The formation energy, transverse speed of sound, longitudinal speed of sound and Young's modulus of crystals that contain caesium

Below, 11 crystals that contain caesium are compared by their formation energy, transverse speed of sound, longitudinal speed of sound and Young's modulus, each calculated with PET-MAD-S 1.6 as implemented in UPET 0.3.1.

```
crystal               formation energy (eV/atom)  transverse speed of sound (km/s)  longitudinal speed of sound (km/s)  Young's modulus (GPa)
Cs2CdPbF6 (R-3m)                          -2.737                              1.91                                3.70                   55.9
CsRbZrF6 (P-3m1)                          -3.709                              1.78                                3.28                   34.6
CsSrCl3 (Cmcm)                            -2.647                              1.67                                3.12                   22.8
CsSnI2Cl (Pmmm)                           -1.317                              1.34                                2.56                   19.9
Cs3RbI4 (Im-3m)                           -1.888                              1.36                                2.30                   19.7
CsPbIBr2 (Pmn2_1)                         -1.528                              1.11                                2.10                   16.3
CsRbBr2 (R-3m)                            -2.113                              1.36                                2.40                   16.2
Cs4Pb4I9Br3 (Pm)                          -1.422                              1.09                                2.05                   16.0
CsRb3Ba4I12 (Pm)                          -2.118                              1.18                                2.19                   15.4
Cs2Pb2I3Br3 (Pmc2_1)                      -1.483                              1.04                                2.03                   14.6
Cs3RbBa4I12 (Pm)                          -2.130                              1.12                                2.09                   14.0
```

In this set the formation energy and the transverse speed of sound pull in opposite directions: where the formation energy is higher, the transverse speed of sound is mostly lower. CsSnI2Cl does not fit this tendency: its formation energy is higher than that of CsPbIBr2 (-1.317 eV/atom against -1.528 eV/atom), yet its transverse speed of sound is higher (1.34 km/s against 1.11 km/s). The highest formation energy in the table belongs to CsSnI2Cl (-1.317 eV/atom), and the lowest to CsRbZrF6 (-3.709 eV/atom).